### Mean nearest-neighbour distance and formation energy of crystals that contain tellurium

The table below lists the mean nearest-neighbour distance and formation energy of 10 crystals that contain tellurium, all calculated with PBE+D3(BJ) in the unnamed code.

<table>
<tr><th>crystal</th><th>mean nearest-neighbour distance (Å)</th><th>formation energy (eV/atom)</th></tr>
<tr><td>Ti2W2Te3S5 (Cm)</td><td>2.483</td><td>−0.7859</td></tr>
<tr><td>AlGa2Tl3TeSe5 (Cm)</td><td>2.527</td><td>−0.3473</td></tr>
<tr><td>ZnHgTeSe (R3m)</td><td>2.599</td><td>−0.2586</td></tr>
<tr><td>GaTlTeS (R3m)</td><td>2.604</td><td>−0.2088</td></tr>
<tr><td>Mo4Te6SeS (Pm)</td><td>2.620</td><td>−0.3383</td></tr>
<tr><td>In4Te2SeS (P3m1)</td><td>2.722</td><td>−0.3729</td></tr>
<tr><td>GaBiTe4 (P2/m)</td><td>2.918</td><td>−0.0181</td></tr>
<tr><td>Bi4Sb2Te9 (Cm)</td><td>3.065</td><td>−0.1943</td></tr>
<tr><td>Bi8Te9 (R-3m)</td><td>3.101</td><td>−0.2071</td></tr>
<tr><td>LaNdTe6 (Amm2)</td><td>3.146</td><td>−1.0729</td></tr>
</table>

Of all the crystals here, LaNdTe6 has the lowest formation energy, −1.0729 eV/atom, and GaBiTe4 the highest, −0.0181 eV/atom. There is no clear trend linking mean nearest-neighbour distance to formation energy among these crystals. Splitting the table: 3 crystals contain bismuth, and their mean formation energy is −0.1398 eV/atom, against −0.4835 eV/atom for the remaining ones.